# Distance to the site's neighbours and substitution energy across phosphorus-doped crystals

All values in the following table come from PET-OMAD-S+D3(BJ) calculations in UPET and give the distance to the site's neighbours and substitution energy of 12 phosphorus-doped crystals.

```
crystal,crystal structure,defect,mean distance to neighbours (Å),substitution energy (eV)
MgSiAs2,I-42d,"P-doped, cell of 32 atoms",2.38,-0.3
WSeS,P3m1,"P-doped, cell of 48 atoms",2.44,1.5
Sb2Te2S,P3m1,"P-doped, cell of 45 atoms",2.68,0.9
HfSe2,CdI2 type,"P-doped, −0.75% biaxial strain in the (0001) plane, cell of 27 atoms",2.52,1.8
Zn3Hg2S5,R3m,"P-doped, cell of 30 atoms",2.29,2.4
SiC,P6_3mc,"P-doped, cell of 32 atoms",2.12,1.7
Ti4GeC3,P-43m,"P-doped, cell of 32 atoms",2.32,-2.4
Sb4Te3Se3,P-1,"P-doped, cell of 30 atoms",2.83,0.9
ZnTe,wurtzite,"P-doped, cell of 36 atoms",2.29,0.7
Hg4Te3S,P-43m,"P-doped, cell of 32 atoms",2.43,0.7
Al2Ga3SbAs4,R3m,"P-doped, cell of 30 atoms",2.38,-0.2
Ga2In2TeSe3,Cm,"P-doped, +1% biaxial strain in the (100) plane, cell of 32 atoms",2.44,1.1
```

The substitution energy ranges from -2.4 eV for P-doped Ti4GeC3 up to 2.4 eV for P-doped Zn3Hg2S5. We could not find any clear connection between the distance to the site's neighbours and the substitution energy in these crystals. These energies describe neutral defects, where atoms are exchanged with the pure elements.